The ionisation energy and minimum direct gap of 19 films that contain magnesium were obtained from PBE calculations performed with SIESTA 5.4.2 and are collected in the table.

| crystal | crystal structure | film | ionisation energy (eV) | minimum direct gap (eV) |
|---|---|---|---|---|
| Mg2Sn(111) | antifluorite | 3.9 Å | 3.345 | 0.6 |
| SrMgCdP2(0001) | – | 15 Å, Mg at the surface | 3.513 | 1.2 |
| MgZnO2(10-10) | R-3m | 4.4 Å | 3.766 | 1.1 |
| Mg2ZnO3(001) | Immm | 9.1 Å | 4.123 | 1.4 |
| CaMg2Bi2(11-20) | P-3m1 | 4.7 Å | 4.327 | 1.4 |
| MgSiN2(11-20) | P3m1 | 7.8 Å | 4.621 | 1.7 |
| MgSnTeC(11-20) | R3m | 3.9 Å | 4.728 | 1.4 |
| MgZnCdO3(11-20) | P3m1 | 6.3 Å | 4.927 | 1.1 |
| MgO(001) | rock salt | 12.7 Å | 5.064 | 3.8 |
| SrMgO2(001) | Pnma | 11.4 Å | 5.186 | 2.9 |
| MgSnAs2(11-20) | R3m | 4.3 Å | 5.341 | 1.3 |
| Mg2ZnCdO4(11-20) | P3m1 | 8.4 Å | 5.491 | 1.6 |
| MgZnTe2(11-20) | P3m1 | 6.7 Å | 5.539 | 2.6 |
| MgZn2O3(100) | C2 | 9.7 Å | 5.564 | 1.8 |
| CaMgC4(010) | Cm | 7.4 Å | 5.790 | 2.9 |
| MgTe(10-10) | wurtzite | 11.9 Å | 5.799 | 2.5 |
| MgZn2CdS4(11-20) | P3m1 | 6.0 Å | 6.103 | 2.7 |
| MgSiO3(11-20) | R-3 | 4.8 Å | 6.544 | 3.7 |
| MgTa2O6(001) | P4_2/mnm | 9.3 Å | 7.368 | 2.6 |

A tendency is observed for the ionisation energy to be higher where the minimum direct gap is larger. MgO(001) goes against this: its minimum direct gap is larger than that of MgTe(10-10) (3.8 eV against 2.5 eV), yet its ionisation energy is lower (5.064 eV against 5.799 eV).